**Calculated density and lattice parameter a for crystals of space group P4/mmm that contain fluorine**

We calculate the density and lattice parameter a of 12 crystals of space group P4/mmm that contain fluorine with SevenNet-0 in SevenNet and collect the values in the table below.

```
crystal,density (g/cm³),a (Å)
Tl2BrF,6.7,4.4799
Tl2SnPbF6,6.5,4.7879
RbCoF3,4.6,4.1671
Rb2SnPbF6,4.6,4.8190
K2SnPbF6,3.9,4.7909
K2ZnCdF6,3.8,4.3386
InH2F,3.6,3.7523
InHF2,3.6,4.2841
RbMgCuF4,3.5,4.1109
YHF2,2.5,4.4131
Li2ClF,2.1,3.3796
AlH2F,1.8,3.4741
```

A higher density tends to go with a larger lattice parameter a. RbCoF3 breaks the pattern relative to YHF2. Its density is higher (4.6 g/cm³ against 2.5 g/cm³), and still its lattice parameter a is smaller (4.1671 Å against 4.4131 Å). Tl2BrF and Rb2SnPbF6 form one more exception. Tl2BrF has the higher density, 6.7 g/cm³ against 4.6 g/cm³, but the lattice parameter a of Tl2BrF, at 4.4799 Å, is smaller than the 4.8190 Å we find for Rb2SnPbF6. The lattice parameter a peaks at 4.8190 Å for Rb2SnPbF6 and bottoms out at 3.3796 Å for Li2ClF.